**Calculated volume per atom and density for crystals of four elements**

Listed here are 9 crystals of four elements together with their volume per atom and density, which were obtained from PET-MAD-S 1.6 calculations in UPET. Mean atomic masses were obtained from the formulas and are not outputs of the calculations.

| crystal | structure | mean atomic mass (u) | volume per atom (Å³) | density (g/cm³) |
|---|---|---|---|---|
| BaCd2AsP | P4mm | 94 | 30.1 | 5.17 |
| ZrGePb2N4 | Cm | 79 | 16.5 | 7.99 |
| GePb3TeSe3 | Cm | 132 | 30.7 | 7.16 |
| NiPdSiGe | Pmn2_1 | 66 | 14.1 | 7.83 |
| ZrHfSiO6 | P2 | 44 | 20.6 | 3.52 |
| AlGa2InAs4 | P3m1 | 73 | 24.2 | 4.98 |
| InAgAsCl | P3m1 | 83 | 28.0 | 4.93 |
| Zn2Cd2SnTe5 | Cc | 111 | 33.6 | 5.50 |
| Ti3NbSi2Ge2 | Pmm2 | 55 | 15.7 | 5.81 |

In most cases, a larger volume per atom goes together with a higher mean atomic mass. This does not hold for ZrHfSiO6 compared with NiPdSiGe. With a larger volume per atom, 20.6 Å³ versus 14.1 Å³, ZrHfSiO6 nonetheless has a lower mean atomic mass, 44 u versus 66 u. A mean volume per atom of 16.8 Å³ is found for the 3 entries that contain silicon, while the remaining entries give 27.2 Å³. Of all entries, NiPdSiGe has the smallest volume per atom at 14.1 Å³, whereas Zn2Cd2SnTe5 reaches 33.6 Å³, the largest volume per atom listed.